**Calculated formation energy and lattice parameter a of crystals of space group Imma that contain oxygen**

The following 18 crystals of space group Imma that contain oxygen were calculated with PBEsol in the unnamed plane-wave code, and the table gives their formation energy and lattice parameter a.

```
crystal    formation energy (eV/atom)  a (Å)
SrSnO3                          −2.32   5.71
ScZnAlO4                        −2.79   5.84
BaHfCr2O7                       −2.45   6.75
Ta2ZnCdO7                       −2.24   7.19
MgCoGeO4                        −1.73   5.87
LuZr2AlO7                       −3.04   7.04
GaInCdO4                        −1.59   6.17
LaGaO3                          −2.77   5.47
LiMn2O4                         −1.72   5.64
LiTaTeO6                        −1.88   7.23
Ca3GeO                          −1.63   6.60
ZnAlGaO4                        −2.27   5.77
Nb2ZnCdO7                       −2.11   7.17
LuYZr2O7                        −3.51   7.35
LiPTeO6                         −1.54   6.39
LiWSbO6                         −1.85   7.14
LiBiTeO6                        −1.05   7.27
LuScZr2O7                       −3.39   7.23
```

LiBiTeO6 has the highest formation energy in this set (−1.05 eV/atom). The lowest value is that of LuYZr2O7 (−3.51 eV/atom). Within this set, the formation energy does not follow the lattice parameter a in any evident way. Splitting the table by whether the crystals contain zirconium gives mean formation energies of −3.31 eV/atom for those 3 crystals and −2.00 eV/atom for the others.